The table below gives the band gap, formation energy and lattice parameter a of 10 crystals of space group P4/nmm that contain lead, as calculated with r2SCAN in VASP.

| crystal | band gap (eV) | formation energy (eV/atom) | a (Å) |
|---|---|---|---|
| LaTiAlPbO6 | 1.94 | -3.10 | 5.4765 |
| HfPbN2 | 1.00 | -0.94 | 4.0195 |
| Pb2SeS | 0.64 | -0.67 | 4.2982 |
| TiPbN2 | 0.39 | -0.78 | 3.8891 |
| MnPbSbF | 0.25 | -1.03 | 4.2800 |
| SnPbTeSe | 0.18 | -0.46 | 4.4340 |
| ThCu2Pb2 | 0.00 | -0.13 | 4.5806 |
| ThPb2 | 0.00 | -0.30 | 4.6140 |
| NaPbSb | 0.00 | -0.22 | 5.0878 |
| HgPbSe | 0.00 | -0.42 | 4.3457 |

Where the formation energy is higher, the band gap is mostly smaller. Against this tendency, Pb2SeS has a higher formation energy than MnPbSbF (-0.67 eV/atom against -1.03 eV/atom) and still a larger band gap (0.64 eV against 0.25 eV).